### Crystals of space group Cm: band gap and formation energy

I ran PBE calculations in Quantum ESPRESSO 7.5 for 13 crystals of space group Cm, and the table collects the resulting band gap and formation energy. The mean atomic mass in the table follows from the formula alone, not from any calculation.

| crystal | band gap (eV) | formation energy (eV/atom) | mean atomic mass (u) |
|---|---|---|---|
| Si3Ge4Sn2C | 0.0 | 0.2553 | 62 |
| Si6GeC | 0.0 | 0.1680 | 32 |
| Ga3In3Sb4As2 | 0.0 | -0.1646 | 99 |
| AlGa5SbN5 | 0.0 | -0.2623 | 47 |
| Al2Ga2InAs2P3 | 1.2 | -0.4243 | 55 |
| Al5Ni2Cu2Ir | 0.0 | -0.4787 | 57 |
| LiAgN2O4 | 1.6 | -0.5180 | 26 |
| TaNbC2 | 0.0 | -0.6448 | 74 |
| Cu4SeSO10 | 0.0 | -0.7151 | 33 |
| LiSiGeN3 | 3.5 | -0.7299 | 25 |
| Al5GaN6 | 3.6 | -1.2537 | 24 |
| LuIn3O6 | 1.5 | -1.9850 | 62 |
| LuGa2InO6 | 2.0 | -2.1165 | 53 |

As a rule of thumb, the band gap and the formation energy pull in opposite directions here: where the band gap is larger, the formation energy tends to be lower. The rule does not hold for Al2Ga2InAs2P3 compared with Cu4SeSO10. Its band gap is larger (1.2 eV versus 0.0 eV), but its formation energy is higher (-0.4243 eV/atom versus -0.7151 eV/atom).